A table of band gap, electron affinity and ionisation energy for films with (110) faces

Each row of the table below is one of 8 films with (110) faces. The columns give the band gap, electron affinity and ionisation energy, which we calculated with PBEsol in CP2K. The structures used here came from an earlier relaxation with r2SCAN.

| crystal | crystal structure | film | band gap (eV) | electron affinity (eV) | ionisation energy (eV) |
|---|---|---|---|---|---|
| TiNiGe(110) | half-Heusler | 11.9 Å | 0.2 | 4.1 | 4.216 |
| Zn2CdO3(110) | I4/mmm | 6.7 Å | 0.2 | 4.8 | 5.046 |
| HfSi2C3(110) | Cmc2_1 | 9.9 Å | 0.7 | 2.9 | 3.654 |
| TiSnS4(110) | Imma | 5.0 Å | 0.8 | 5.3 | 6.117 |
| Sr2HfSiO6(110) | Fm-3m | 10.9 Å | 1.4 | 3.9 | 5.286 |
| CuSi2N3(110) | Cmc2_1 | 9.5 Å | 2.0 | 2.6 | 4.617 |
| TlPbI3(110) | Cmcm | 13.1 Å | 2.2 | 3.7 | 5.909 |
| Li2SiO3(110) | Cmc2_1 | 4.7 Å | 3.9 | 1.8 | 5.609 |

Of all the crystals, TiSnS4(110) had the largest electron affinity (5.3 eV), while Li2SiO3(110) had the smallest (1.8 eV). Next we compared the band gap with the electron affinity. Crystals with a larger band gap mostly had a smaller electron affinity, though not in every case. The trend did not hold for every pair. TiSnS4(110) had the larger band gap (0.8 eV against 0.2 eV), yet its electron affinity (5.3 eV) was larger than that of TiNiGe(110) (4.1 eV). Averaged over the 4 crystals that contain silicon, the electron affinity was 2.8 eV. Averaged over the others, it was 4.5 eV.